Here we look at 7 crystals of space group C222 that contain nitrogen. For each of them the table gives the formation energy, density and lattice parameter a, calculated with PET-OMat-S in UPET.

```
crystal    formation energy (eV/atom)  density (g/cm³)   a (Å)
Y2Sc5GaN8                       -1.60             4.95  6.5337
Hf8C5N                          -0.99            12.63  6.5287
Ga2InN3                         -0.29             6.26  4.7106
Y2Sc5AlN8                       -1.71             4.65  6.5091
TiVW2N2                         -0.60            11.53  5.9508
Y2Sc5InN8                       -1.59             5.20  6.5855
Ti3MoN2                         -1.10             5.90  5.9532
```

Of all the crystals listed, Y2Sc5InN8 has the largest lattice parameter a, at 6.5855 Å. The smallest lattice parameter a belongs to Ga2InN3, at 4.7106 Å. There is a tendency in the table for the lattice parameter a to be smaller where the formation energy is higher. The tendency is not without exceptions. Compare Y2Sc5InN8 with Y2Sc5AlN8: the formation energy of Y2Sc5InN8, -1.59 eV/atom, is higher than the -1.71 eV/atom of Y2Sc5AlN8, and yet the lattice parameter a of Y2Sc5InN8, 6.5855 Å, is larger than that of Y2Sc5AlN8, 6.5091 Å. If we take the 3 crystals that contain yttrium, their mean lattice parameter a is 6.5428 Å. For the remaining crystals it is 5.7858 Å.